**Table of density, minimum optical phonon frequency, volume per atom and maximum zone-centre phonon frequency without LO shift for crystals of space group Cmmm**

Below are calculated density, minimum optical phonon frequency, volume per atom and maximum zone-centre phonon frequency without LO shift for 7 crystals of space group Cmmm. Method: PET-OMat-S, program: UPET 0.3.1.

```
crystal      density (g/cm³)  min. optical phonon at Γ (cm⁻¹)  volume per atom (Å³)  max. phonon at Γ, no LO shift (cm⁻¹)
CuIr                  15.501                           -68.64                  13.7                                 230.9
Co2NiPt               12.571                            76.70                  12.3                                 258.4
Fe2Ni9Pt              10.142                            88.76                  11.4                                 270.9
SrCd2S3                4.220                           -79.86                  26.8                                 289.7
Al8CoNi5Cu2            5.901                            67.58                  12.2                                 352.7
Ta2VO6                 7.836                            38.12                  12.0                                 809.5
HfSi3O8                5.888                            43.92                   9.2                                 889.9
```

There is a rough inverse trend. A higher density usually comes with a lower maximum zone-centre phonon frequency without LO shift. This does not hold for Ta2VO6 and SrCd2S3, though: the density of Ta2VO6 is higher (7.836 g/cm³ compared with 4.220 g/cm³), yet its maximum zone-centre phonon frequency without LO shift is higher than that of SrCd2S3 (809.5 cm⁻¹ compared with 289.7 cm⁻¹).

Mean maximum zone-centre phonon frequency without LO shift: 294.0 cm⁻¹ for the 3 crystals that contain nickel, 555.0 cm⁻¹ for all others. A similar density doesn't mean a similar maximum zone-centre phonon frequency without LO shift. Al8CoNi5Cu2 has 5.901 g/cm³ and HfSi3O8 has 5.888 g/cm³, but their maximum zone-centre phonon frequency without LO shift comes out at 352.7 cm⁻¹ and 889.9 cm⁻¹. Of all the crystals here, CuIr has the lowest maximum zone-centre phonon frequency without LO shift, 230.9 cm⁻¹, and HfSi3O8 the highest, 889.9 cm⁻¹. A negative number in the phonon table marks an imaginary frequency. That means the structure is not stable in this form.